So what we're looking at is density and minimum direct gap for 10 crystals of space group Immm, all calculated with PBEsol in SIESTA.

| crystal | density (g/cm³) | minimum direct gap (eV) |
|---|---|---|
| ZnPb2O3 | 9.577 | 0.708 |
| Y2InN3 | 6.678 | 1.527 |
| Cs2PtS2 | 6.341 | 1.639 |
| Sc2InN3 | 5.810 | 1.554 |
| Rb2PtS2 | 5.643 | 1.841 |
| Si2GeSnO8 | 5.491 | 1.971 |
| Na2PtS2 | 5.166 | 1.396 |
| K2PtS2 | 4.786 | 1.768 |
| Mg2ZnO3 | 4.688 | 3.473 |
| Mg3Te2Se | 4.623 | 0.476 |

For density, the two ends are ZnPb2O3 at 9.577 g/cm³ and Mg3Te2Se at 4.623 g/cm³. If you try to match minimum direct gap against density, nothing systematic comes out here. Take Na2PtS2 5.166 g/cm³, K2PtS2 4.786 g/cm³, Rb2PtS2 5.643 g/cm³, Cs2PtS2 6.341 g/cm³. Only one element changes, down the group, and the density shows no steady rise or fall.